**Project table of crystals of four elements with Young's modulus and mean nearest-neighbour distance**

What follows are 8 crystals of four elements with their Young's modulus and mean nearest-neighbour distance. Every value comes from our own r2SCAN calculations in the unnamed code.

| crystal | Young's modulus (GPa) | mean nearest-neighbour distance (Å) |
|---|---|---|
| In6SbAsP4 (C222) | 79 | 2.597 |
| In2Cu2Se3S (C2) | 65 | 2.395 |
| Ga4In2As3P3 (P1) | 110 | 2.421 |
| YCd4PO4 (P4/mmm) | 106 | 2.321 |
| LiCuIBr (P3m1) | 25 | 2.531 |
| AlGaPN (P222_1) | 186 | 2.068 |
| InCuSeS (Pm) | 67 | 2.379 |
| YGa2InO6 (P-3m1) | 209 | 1.990 |

Where the Young's modulus is higher, the mean nearest-neighbour distance is usually smaller. Take In6SbAsP4 (Young's modulus 79 GPa, mean nearest-neighbour distance 2.597 Å) and In2Cu2Se3S (Young's modulus 65 GPa, mean nearest-neighbour distance 2.395 Å). The first has the higher Young's modulus, but its mean nearest-neighbour distance is larger, which goes against the trend. A further exception comes from comparing Ga4In2As3P3 with InCuSeS. For Young's modulus, Ga4In2As3P3 reaches 110 GPa and InCuSeS reaches 67 GPa, so the Young's modulus of Ga4In2As3P3 is higher. Even so, the mean nearest-neighbour distance of Ga4In2As3P3 (2.421 Å) is larger than that of InCuSeS (2.379 Å). Averaged over the 3 crystals that contain gallium, the Young's modulus is 168 GPa, compared with 68 GPa for the remaining ones.